What follows is a table of density of states near the Fermi level, distance to the site's neighbours, substitution energy and change in volume per atom for 13 indium-doped crystals that contain germanium, all of it calculated with PBEsol in VASP.

<table>
<tr><th>crystal</th><th>crystal structure</th><th>defect</th><th>DOS within 0.4 eV of the Fermi level (states/eV per atom)</th><th>mean distance to neighbours (Å)</th><th>substitution energy (eV)</th><th>change in volume (%)</th></tr>
<tr><td>Ni4Pd3SiGe4</td><td>I4mm</td><td>In-doped, cell of 24 atoms</td><td>0.5</td><td>2.71</td><td>1.341</td><td>3.24</td></tr>
<tr><td>Si5GeSnC5</td><td>P3m1</td><td>In-doped, cell of 36 atoms</td><td>0.1</td><td>2.22</td><td>1.283</td><td>2.88</td></tr>
<tr><td>W3Si5Ge</td><td>Cm</td><td>In-doped, cell of 27 atoms</td><td>0.2</td><td>2.72</td><td>2.324</td><td>2.33</td></tr>
<tr><td>Si6GeC5</td><td>Pmm2</td><td>In-doped, cell of 48 atoms</td><td>0.1</td><td>2.16</td><td>2.406</td><td>2.13</td></tr>
<tr><td>Hf6Ni16Ge7</td><td>Fm-3m</td><td>In-doped, cell of 29 atoms</td><td>0.6</td><td>2.47</td><td>1.592</td><td>2.06</td></tr>
<tr><td>WMoSi3Ge</td><td>P4mm</td><td>In-doped, cell of 24 atoms</td><td>0.2</td><td>2.73</td><td>1.533</td><td>2.03</td></tr>
<tr><td>Hf2Ge</td><td>I4/mcm</td><td>In-doped, cell of 24 atoms</td><td>0.5</td><td>2.83</td><td>2.139</td><td>1.94</td></tr>
<tr><td>MgGePb2N4</td><td>I-4</td><td>In-doped, cell of 32 atoms</td><td>0.2</td><td>2.16</td><td>0.845</td><td>1.87</td></tr>
<tr><td>Ni2Ge</td><td>P6_3/mmc</td><td>In-doped, cell of 36 atoms</td><td>0.6</td><td>2.59</td><td>0.836</td><td>1.50</td></tr>
<tr><td>Hf8Al3Ge</td><td>P422</td><td>In-doped, cell of 24 atoms</td><td>0.8</td><td>2.86</td><td>0.813</td><td>1.34</td></tr>
<tr><td>GeSb2Te4</td><td>R-3m</td><td>In-doped, cell of 28 atoms</td><td>0.4</td><td>3.00</td><td>-0.473</td><td>0.89</td></tr>
<tr><td>SiGe3Sn2</td><td>P3m1</td><td>In-doped, cell of 24 atoms</td><td>0.1</td><td>2.58</td><td>0.338</td><td>-0.23</td></tr>
<tr><td>Si3Ge3SnC</td><td>Pmm2</td><td>In-doped, cell of 32 atoms</td><td>0.2</td><td>2.64</td><td>-0.196</td><td>-1.13</td></tr>
</table>

- The change in volume per atom and the substitution energy largely move in step: the larger the one, the higher the other, as a rule.
- The tendency does not hold for In-doped Si5GeSnC5 compared with In-doped Hf2Ge. Although the change in volume per atom of In-doped Si5GeSnC5 is larger (2.88 % against 1.94 %), its substitution energy, 1.283 eV, is lower than the 2.139 eV of In-doped Hf2Ge.
- A further case is In-doped Ni4Pd3SiGe4 compared with In-doped Si6GeC5. Here In-doped Ni4Pd3SiGe4 has the larger change in volume per atom (3.24 %, against 2.13 % for In-doped Si6GeC5), and still its substitution energy of 1.341 eV is lower than the 2.406 eV I obtained for In-doped Si6GeC5.
- The highest substitution energy in the table belongs to In-doped Si6GeC5, at 2.406 eV, and the lowest to In-doped GeSb2Te4, at -0.473 eV.

These are neutral defects, with energies counted for atoms exchanged with the pure elements.